### Surface energy and maximum atomic spin moment of films that contain nickel

The surface energy and maximum atomic spin moment shown below were not measured but calculated, with PBE in VASP 6.6.1, for 11 films that contain nickel.

| crystal | crystal structure | film | surface energy (J/m²) | max. spin moment of an atom (μB) |
|---|---|---|---|---|
| Fe2NiO3(001) | I4/mmm | 6.5 Å | 0.373 | 3.664 |
| CoNiF4(010) | Cmmm | 13.3 Å | 0.476 | 2.775 |
| Al3CoNiPt(110) | C2/m | 9.7 Å | 1.560 | 0.001 |
| NiPd(11-20) | WC type | 5.4 Å | 1.589 | 0.929 |
| MnNi2(110) | I4/mmm | 9.3 Å | 1.859 | 3.890 |
| MnFeNi2(100) | I-4m2 | 3.6 Å | 1.938 | 3.894 |
| NiPt(11-20) | R-3m | 6.8 Å | 1.971 | 0.883 |
| FeNi2(001) | I4/mmm | 21.2 Å | 2.070 | 2.647 |
| Fe3Ni2(110) | I4/mmm | 3.5 Å | 2.281 | 2.914 |
| FeNi(110) | P4/mmm | 8.9 Å | 2.331 | 2.948 |
| Fe2Ni(001) | I4/mmm | 5.6 Å | 2.482 | 2.805 |

The maximum atomic spin moment and the surface energy do not seem to follow each other in any clear way for the crystals listed. Of all the crystals listed, MnFeNi2(100) has the largest maximum atomic spin moment (3.894 μB) and Al3CoNiPt(110) the smallest (0.001 μB). Among the crystals listed, 6 contain iron. Their maximum atomic spin moment averages 3.145 μB, compared with 1.696 μB for the others.